## Calculated density of states near the Fermi level and work function of films with (101) faces

In this exercise we examine 11 films with (101) faces. The table reports their density of states near the Fermi level and work function, each calculated with LDA as implemented in CP2K 2026.2. Before these calculations, the structures were relaxed with a different method, r2SCAN.

```
crystal        crystal structure    film  DOS within 0.2 eV of the Fermi level (states/eV per atom)  work function (eV)
Sc2Sb(101)                P4/nmm   3.7 Å                                                        2.1                 2.6
Zr2Ni(101)                I4/mcm   4.0 Å                                                        1.3                 3.8
CrAl(101)                 P4/nmm  10.6 Å                                                        0.7                 3.9
Zr2Fe(101)                I4/mcm   8.3 Å                                                        1.3                 3.9
Al4Ni5Cu(101)             P4/mmm  11.3 Å                                                        0.5                 4.4
TiAl(101)                 P4/mmm  11.5 Å                                                        1.2                 4.4
TiSb2(101)                I4/mcm   8.7 Å                                                        0.7                 4.5
Al2Cu(101)                I4/mcm   3.8 Å                                                        0.5                 4.6
TlNi2S2(101)              I4/mmm   7.1 Å                                                        0.9                 4.8
NiSi(101)                 P4/mmm  10.1 Å                                                        0.4                 4.9
YTi2S4I(101)              P4/mmm  12.4 Å                                                        0.6                 5.0
```

A higher density of states near the Fermi level is generally accompanied by a smaller work function in this table. Consider, as a counterexample, TlNi2S2(101) and Al4Ni5Cu(101). The density of states near the Fermi level is 0.9 states/eV per atom for TlNi2S2(101) and 0.5 states/eV per atom for Al4Ni5Cu(101), whereas the work function is 4.8 eV and 4.4 eV, so the work function of TlNi2S2(101) is larger despite its higher density of states near the Fermi level. Of the crystals in the table, Sc2Sb(101) has the highest density of states near the Fermi level, at 2.1 states/eV per atom, and NiSi(101) the lowest, at 0.4 states/eV per atom.